Using PBE in VASP 6.6.1, we obtained the gap between filled and empty levels and defect formation energy of 10 point defects in crystals that contain sulfur. The table shows them.

```
crystal	crystal structure	defect	gap between filled and empty levels (eV)	defect formation energy (eV)
Mg6ZnS7	R-3m	S-on-Mg antisite (site 3 of 3), cell of 42 atoms	0.196	5.766
ZnCdSeS	P3m1	Cd vacancy (next to 3 S and 1 Se), cell of 31 atoms	0.000	3.423
Hf3Se2S4	–	S-on-Se antisite (site 1 of 2), sheet, cell of 27 atoms	1.022	-0.347
Zn3SeS2	Cm	S-on-Se antisite, +1.2% biaxial strain in the (11-20) plane, cell of 24 atoms	1.380	-0.197
HfTiS4	–	Hf-on-Ti antisite, sheet, cell of 36 atoms	0.526	-0.920
Hg2SeS	P3m1	Se-on-S antisite, cell of 36 atoms	0.000	-0.166
LiAlS2	P3m1	Al-on-S antisite (next to 3 Al and 1 Li), cell of 36 atoms	0.000	4.734
Pt4Se7S	–	Pt vacancy (site 3 of 3), sheet, cell of 23 atoms	0.186	3.407
MgZn2SeS2	P3m1	Mg interstitial, cell of 25 atoms	0.290	1.996
Pb4TeSeS2	R3m	S-on-Se antisite, −2% biaxial strain in the (0001) plane, cell of 32 atoms	0.289	0.057
```

Crystals with a higher defect formation energy tend to have a smaller gap between filled and empty levels. The S-on-Mg antisite in Mg6ZnS7 and the Se-on-S antisite in Hg2SeS go against this trend. The defect formation energy of the S-on-Mg antisite in Mg6ZnS7 is higher (5.766 eV against −0.166 eV). Yet its gap between filled and empty levels is larger: 0.196 eV against 0.000 eV.

The S-on-Se antisite in Zn3SeS2 and the Hf-on-Ti antisite in HfTiS4 form another counterexample. The defect formation energy of the S-on-Se antisite in Zn3SeS2 is higher (−0.197 eV against −0.920 eV), while its gap between filled and empty levels is larger (1.380 eV against 0.526 eV). The defect formation energy is highest for the S-on-Mg antisite in Mg6ZnS7, at 5.766 eV, and lowest for the Hf-on-Ti antisite in HfTiS4, at −0.920 eV. The energies are for neutral defects. Atoms are taken from or given to the pure elements.